### Crystals of the Cu3Au type: elastic constant C44, elastic constant C11 and lattice parameter a

This table holds calculated elastic constant C44, elastic constant C11 and lattice parameter a for 9 crystals of the Cu3Au type. The calculations used rev-vdW-DF2 as implemented in CP2K.

| crystal | C44 (GPa) | C11 (GPa) | a (Å) |
|---|---|---|---|
| LaPb3 | 25.0 | 62.1 | 5.00 |
| LaSn3 | 31.4 | 72.1 | 4.88 |
| LaIn3 | 30.6 | 86.7 | 4.78 |
| LuGa3 | 39.4 | 118.7 | 4.19 |
| YPd3 | 74.7 | 193.0 | 4.10 |
| Pd3Sn | 67.3 | 204.7 | 4.05 |
| InIr3 | 130.4 | 325.4 | 3.97 |
| Al3Rh | 39.3 | 201.4 | 3.87 |
| GaIr3 | 133.7 | 344.6 | 3.86 |

In most cases, the elastic constant C44 is higher where the elastic constant C11 is higher. LaIn3 runs against this: its elastic constant C11 is higher than that of LaSn3 (86.7 GPa against 72.1 GPa), yet its elastic constant C44 is lower (30.6 GPa against 31.4 GPa). Of all entries, GaIr3 shows the highest elastic constant C44 (133.7 GPa) and LaPb3 the lowest elastic constant C44 (25.0 GPa).